Table of ionisation energy, band gap and electron affinity for films with (11-20) faces

This table reports the ionisation energy, band gap and electron affinity of 12 films with (11-20) faces, calculated with PBEsol using VASP.

| crystal | crystal structure | film | ionisation energy (eV) | band gap (eV) | electron affinity (eV) |
|---|---|---|---|---|---|
| CaAlCuSb2(11-20) | P3m1 | 4.4 Å | 4.57 | 1.22 | 3.4 |
| Si2Ge(11-20) | P3m1 | 5.9 Å, H-capped | 4.74 | 1.41 | 3.3 |
| Al3GaBiAs3(11-20) | R3m | 8.3 Å | 4.85 | 0.69 | 4.2 |
| Al2B3SbN6(11-20) | – | 9 Å, Sb at the surface | 4.95 | 3.04 | 1.9 |
| Al2Ga2SbAs3(11-20) | R3m | 8.2 Å | 5.01 | 0.83 | 4.2 |
| AlGaAsN(11-20) | R3m | 5.4 Å | 5.03 | 0.29 | 4.7 |
| Al4PN3(11-20) | P3m1 | 4.9 Å | 5.11 | 1.40 | 3.7 |
| Cd2AsI(11-20) | R3m | 9.0 Å | 5.19 | 1.19 | 4.0 |
| Al2CuSiN4(11-20) | P-6m2 | 6.3 Å | 5.20 | 0.43 | 4.8 |
| In4CdP4Se(11-20) | R3m | 6.3 Å | 5.26 | 0.66 | 4.6 |
| Zn4HgTe2Se3(11-20) | R3m | 4.2 Å | 5.54 | 2.11 | 3.4 |
| Zn5TeSe2S2(11-20) | R3m | 4.0 Å | 5.77 | 2.65 | 3.1 |

In most cases, a larger electron affinity goes together with a smaller band gap. An exception is Al4PN3(11-20): its electron affinity (3.7 eV) is larger than that of CaAlCuSb2(11-20) (3.4 eV), yet its band gap, 1.40 eV, is larger than that of CaAlCuSb2(11-20) (1.22 eV). Splitting the table into the 3 crystals that contain antimony and the rest gives mean values of electron affinity of 3.2 eV and 4.0 eV, respectively.